# Table of maximum zone-centre phonon frequency without LO shift, elastic constant C12 and density of states near the Fermi level for crystals of space group I4/mmm

The table below lists the maximum zone-centre phonon frequency without LO shift, elastic constant C12 and density of states near the Fermi level of 15 crystals of space group I4/mmm. I calculated all values with PBE in VASP.

| crystal | max. phonon at Γ, no LO shift (cm⁻¹) | C12 (GPa) | DOS within 0.2 eV of the Fermi level (states/eV per atom) |
|---|---|---|---|
| Fe2Ni | 281 | 14.9 | 0.8 |
| Ni2RuSi6 | 388 | 97.5 | 0.3 |
| HfH2 | 1372 | 103.9 | 0.2 |
| NiCuSn | 219 | 110.1 | 0.4 |
| Ni2Pd | 241 | 112.0 | 1.6 |
| WSi2 | 434 | 114.5 | 0.1 |
| Al3Mo2 | 338 | 141.5 | 0.5 |
| Hf3BC2 | 598 | 142.8 | 0.3 |
| Pd2Si | 311 | 143.4 | 0.4 |
| Nb2WMo2 | 261 | 152.4 | 0.5 |
| HfTi2CN2 | 627 | 156.7 | 0.4 |
| Pt4Ru | 213 | 158.1 | 1.3 |
| Zr3CN2 | 538 | 166.1 | 0.3 |
| Al3Mo | 368 | 178.8 | 0.8 |
| TiNb2N3 | 562 | 270.1 | 0.5 |

I find the highest maximum zone-centre phonon frequency without LO shift for HfH2, 1372 cm⁻¹, and the lowest for Pt4Ru, 213 cm⁻¹. Crystals with a higher maximum zone-centre phonon frequency without LO shift mostly have a lower density of states near the Fermi level.

Al3Mo and NiCuSn go against this: with 368 cm⁻¹ against 219 cm⁻¹, Al3Mo has the higher maximum zone-centre phonon frequency without LO shift, while its density of states near the Fermi level (0.8 states/eV per atom) is higher than that of NiCuSn (0.4 states/eV per atom). A further exception is HfTi2CN2. Its maximum zone-centre phonon frequency without LO shift is higher than that of WSi2 (627 cm⁻¹ against 434 cm⁻¹), yet its density of states near the Fermi level is higher (0.4 states/eV per atom against 0.1 states/eV per atom).